The table lists band gap, effective electron mass and effective hole mass for 13 crystals that contain selenium, calculated with LDA in CP2K 2026.2. All crystal structures had been relaxed with r2SCAN+D3(BJ) before these calculations. Unlike the other columns, the mean atomic mass is fixed by the formula alone.

<table>
<tr><th>crystal</th><th>band gap (eV)</th><th>electron mass (mₑ)</th><th>mean atomic mass (u)</th><th>hole mass (mₑ)</th></tr>
<tr><td>Ga2InTeSe2 (Cm)</td><td>0.306</td><td>0.077</td><td>90</td><td>0.142</td></tr>
<tr><td>Ga3InSe4 (P3m1)</td><td>0.431</td><td>0.083</td><td>80</td><td>0.154</td></tr>
<tr><td>GaIn3Se2S2 (P3m1)</td><td>0.469</td><td>0.096</td><td>80</td><td>0.182</td></tr>
<tr><td>GaSe (P6_3/mmc)</td><td>0.699</td><td>0.099</td><td>74</td><td>0.202</td></tr>
<tr><td>Ga5In3Se6S2 (P3m1)</td><td>0.543</td><td>0.099</td><td>77</td><td>0.207</td></tr>
<tr><td>Al2Ga6TeSe7 (P3m1)</td><td>0.475</td><td>0.119</td><td>72</td><td>0.265</td></tr>
<tr><td>Ga4Se3S (P3m1)</td><td>0.815</td><td>0.127</td><td>68</td><td>0.253</td></tr>
<tr><td>In2TeSe (C2/m)</td><td>0.458</td><td>0.150</td><td>109</td><td>0.247</td></tr>
<tr><td>ZrSnSe2S2 (P3m1)</td><td>0.423</td><td>0.398</td><td>72</td><td>0.296</td></tr>
<tr><td>Al4Se3S (P3m1)</td><td>1.086</td><td>0.472</td><td>47</td><td>0.465</td></tr>
<tr><td>Bi2SeO5 (Aem2)</td><td>2.686</td><td>0.577</td><td>72</td><td>1.890</td></tr>
<tr><td>MoSeS (P-3m1)</td><td>0.558</td><td>0.594</td><td>69</td><td>0.813</td></tr>
<tr><td>SeC2S2N2 (Pnma)</td><td>1.881</td><td>0.700</td><td>28</td><td>2.351</td></tr>
</table>

No crystal in the table exceeds Bi2SeO5 in band gap (2.686 eV), and none falls below Ga2InTeSe2 (0.306 eV). A higher mean atomic mass generally goes with a smaller band gap here, though not in every case.

The tendency fails for GaIn3Se2S2 compared with ZrSnSe2S2. Its mean atomic mass is higher (80 u against 72 u), but its band gap is larger (0.469 eV against 0.423 eV). The 7 crystals that contain gallium have a mean band gap of 0.534 eV, the others one of 1.182 eV.

Calculations of this kind do not show whether all of these crystals can be made. Some exist only on paper.